This table holds calculated values of the maximum gap near the Fermi level and defect formation energy for 11 point defects in crystals that contain nitrogen, obtained with PBEsol in VASP 6.6.1.

| crystal | crystal structure | defect | max. gap near the Fermi level (eV) | defect formation energy (eV) |
|---|---|---|---|---|
| Al2Ga3N5 | Cm | Al-on-Ga antisite (site 3 of 3), cell of 30 atoms | 2.65 | -1.75 |
| Sc5Al3N8 | P-6m2 | Al-on-Sc antisite (site 3 of 3), cell of 48 atoms | 1.30 | 0.67 |
| Ge3Sn3N8 | Pm | Sn-on-Ge antisite (site 3 of 3), cell of 28 atoms | 0.67 | 0.75 |
| Ga2InN3 | P-3m1 | O interstitial, cell of 25 atoms | 0.66 | 1.04 |
| ZrHf2Sn3N8 | P1 | N vacancy (site 5 of 8), cell of 27 atoms | 0.66 | 1.43 |
| Sc5Al2N7 | C2/m | Al-on-Sc antisite (site 3 of 3), cell of 42 atoms | 0.39 | 1.82 |
| Sc2InN3 | C2/m | N vacancy (next to 2 In and 4 Sc), cell of 35 atoms | 0.55 | 2.58 |
| Sc3In2N5 | C2/m | N vacancy (site 1 of 3), cell of 29 atoms | 1.05 | 2.88 |
| Zr3Si3N8 | R3 | N vacancy (next to 2 Si), cell of 27 atoms | 0.73 | 3.74 |
| ScAlN2 | P4/mmm | Al vacancy, cell of 63 atoms | 0.61 | 5.59 |
| Mg2SiSnN4 | I-4 | Mg-on-Si antisite, cell of 40 atoms | 1.94 | 5.89 |

Across the table, the maximum gap near the Fermi level gives no clear indication of the defect formation energy. The Mg-on-Si antisite in Mg2SiSnN4 has the highest defect formation energy in the table, 5.89 eV, and the Al-on-Ga antisite in Al2Ga3N5 has the lowest, -1.75 eV.

Each defect is neutral, and its energy counts the atoms it adds or removes against the pure elements.